Results on minimum optical phonon frequency, maximum zone-centre phonon frequency without LO shift and Poisson's ratio for crystals that contain ruthenium

This report covers 6 crystals that contain ruthenium. Their minimum optical phonon frequency, maximum zone-centre phonon frequency without LO shift and Poisson's ratio were obtained from WC calculations carried out in SIESTA and are given in the following table.

| crystal | min. optical phonon at Γ (cm⁻¹) | max. phonon at Γ, no LO shift (cm⁻¹) | Poisson's ratio |
|---|---|---|---|
| RuO2 (rutile) | 172.8 | 725 | 0.35 |
| HfRuTe (half-Heusler) | 160.3 | 208 | 0.32 |
| Ni3Ru (Cu3Au type) | 175.3 | 240 | 0.32 |
| ZrRuTe (half-Heusler) | 189.3 | 214 | 0.32 |
| FeRuSe4 (P2/m) | 133.2 | 309 | 0.24 |
| FeRuS4 (P2/m) | 180.4 | 489 | 0.21 |

The values of minimum optical phonon frequency and Poisson's ratio do not appear to be related in any systematic way here. The Poisson's ratio ranges from 0.21 for FeRuS4 to 0.35 for RuO2.